Computed volume per atom and elastic constant C11 for crystals of three elements

For this sheet I ran PET-OMat-S calculations in UPET 0.3.1 on 12 crystals of three elements. The table gives the resulting volume per atom and elastic constant C11.

| crystal | structure | volume per atom (Å³) | C11 (GPa) |
|---|---|---|---|
| In2AsP | I-42d | 27.991 | 77.87 |
| NiCuPt | half-Heusler | 14.791 | 156.31 |
| TiMoC | P3m1 | 12.688 | 393.37 |
| Zn7Se3S4 | R3m | 21.646 | 105.86 |
| VMoC | P3m1 | 11.770 | 449.39 |
| LiInS2 | R3m | 23.439 | 69.07 |
| HfMnP | P4/nmm | 14.425 | 315.53 |
| CrCo3Si4 | R3 | 11.303 | 327.38 |
| Ga3SbP2 | I-4m2 | 23.717 | 118.86 |
| MoSiC2 | P-4m2 | 11.720 | 280.66 |
| AuPd5Sn6 | P-3m1 | 21.173 | 103.99 |
| MnCoPb | P6_3/mmc | 15.986 | 134.58 |

In most cases, the crystal with the larger volume per atom has the lower elastic constant C11. I note an exception in TiMoC and MoSiC2: TiMoC has the larger volume per atom (12.688 Å³, against 11.720 Å³ for MoSiC2), while its elastic constant C11 of 393.37 GPa is higher than the 280.66 GPa of MoSiC2.